Calculations with PBEsol in the unnamed code provide the formation energy and maximum atomic spin moment of 11 crystals that contain sodium, which are given in the table below.

```
crystal	structure	formation energy (eV/atom)	max. spin moment of an atom (μB)
Cs2NaCoF6	R-3m	-2.439	3.0
Na6VWO8	P2	-2.021	0.7
Na3CrCl6	P-31c	-1.580	2.6
Na2Cu2WO6	C2/m	-1.469	0.5
Na6MnO4	P6_3mc	-1.263	3.6
Na2NiCl4	I4_1/amd	-1.202	1.4
Na2Cu2TeO6	C2/m	-1.137	0.5
NaVSe2	R-3m	-0.840	1.8
NaCrSe2	R-3m	-0.765	2.8
Na4Mn4As3P	Pmm2	-0.329	1.7
Na4Cr4As3P	Pmm2	-0.222	2.1
```

No clear connection between the maximum atomic spin moment and the formation energy can be seen among these crystals.